Table of volume per atom and density of states near the Fermi level for crystals of space group I4/mcm

Below are volume per atom and density of states near the Fermi level of 7 crystals of space group I4/mcm. All values were calculated in VASP 6.6.1 with r2SCAN.

| crystal | volume per atom (Å³) | DOS within 0.2 eV of the Fermi level (states/eV per atom) |
|---|---|---|
| CsN3 | 35.92 | 1.0 |
| Hf2Rh | 19.33 | 1.1 |
| NaN3 | 19.22 | 1.6 |
| NiMo2 | 13.97 | 1.0 |
| Ta2B | 13.61 | 0.4 |
| SrTaO3 | 13.13 | 0.2 |
| Cr2B | 9.21 | 0.8 |

A higher density of states near the Fermi level tends to go with a larger volume per atom, with some exceptions. The trend does not hold for NaN3 and CsN3. NaN3 has the higher density of states near the Fermi level, 1.6 states/eV per atom against 1.0 states/eV per atom, but its volume per atom is smaller, 19.22 Å³ against 35.92 Å³. CsN3 has the largest volume per atom (35.92 Å³), Cr2B the smallest volume per atom (9.21 Å³).